The entries in the table are the ionisation energy, electron affinity, band gap and surface energy of 16 films that contain aluminium, computed with r2SCAN in the unnamed code.

\begin{tabular}{lrrrrrr}
\hline
crystal & crystal structure & film & ionisation energy (eV) & electron affinity (eV) & band gap (eV) & surface energy (J/m²) \\
\hline
Al2O3(11-20) & R3m & 6.0 Å & 6.9 & 2.1 & 4.83 & 1.29 \\
Mg2AlAgS4(100) & I-42m & 14.2 Å & 6.5 & 4.5 & 1.98 & 0.94 \\
Al2GaAs2P(11-20) & P3m1 & 7.9 Å & 5.6 & 4.1 & 1.51 & 0.84 \\
AlGaTeO6(100) & P-42\_1m & 4.6 Å & 8.4 & 5.8 & 2.62 & 1.29 \\
Al4GaSb5(11-20) & R3m & 8.7 Å & 5.0 & 4.0 & 1.00 & 0.62 \\
AlAgHg2S4(100) & I-42m & 5.8 Å & 6.6 & 4.2 & 2.38 & 0.42 \\
AlGaAsN(11-20) & P3m1 & 10.8 Å & 4.8 & 4.6 & 0.21 & -0.03 \\
Al5SbAs3P(11-20) & R3m & 6.1 Å & 5.4 & 5.0 & 0.40 & 0.83 \\
AlGaInAs3(10-10) & P6\_3mc & 10.6 Å & 5.1 & 3.9 & 1.17 & 0.57 \\
AlBSb2(11-20) & R3m & 4.0 Å & 5.4 & 4.0 & 1.33 & 0.45 \\
ZnAlNO(100) & Pca2\_1 & 8.2 Å & 5.7 & 3.5 & 2.24 & 1.71 \\
Al5As3P2(11-20) & R3m & 4.0 Å & 6.1 & 3.6 & 2.47 & 0.72 \\
Li3Al2GaO6(010) & C2/m & 4.3 Å & 5.7 & 2.6 & 3.07 & 2.36 \\
AlGaBAs3(11-20) & P3m1 & 7.7 Å & 5.3 & 4.3 & 1.07 & 0.60 \\
AlGa2AsP2(11-20) & P3m1 & 7.9 Å & 5.6 & 4.1 & 1.50 & 0.86 \\
Al2S3(10-10) & R-3c & 7.0 Å & 6.3 & 3.2 & 3.04 & 0.45 \\
\hline
\end{tabular}

The ionisation energy and the band gap go roughly hand in hand: a higher ionisation energy usually comes with a larger band gap. AlAgHg2S4(100) and Li3Al2GaO6(010) show that the rule can fail. The ionisation energy is higher for AlAgHg2S4(100) (6.6 eV) than for Li3Al2GaO6(010) (5.7 eV), whereas the band gap is smaller for AlAgHg2S4(100) (2.38 eV) than for Li3Al2GaO6(010) (3.07 eV). Another case of this kind is Al5SbAs3P(11-20) compared with AlGaInAs3(10-10). Although the ionisation energy of Al5SbAs3P(11-20) (5.4 eV) is higher than that of AlGaInAs3(10-10) (5.1 eV), the band gap of Al5SbAs3P(11-20) (0.40 eV) is smaller than that of AlGaInAs3(10-10) (1.17 eV). Among the entries, 4 crystals contain oxygen. Their ionisation energy averages 6.7 eV, while the others average 5.6 eV.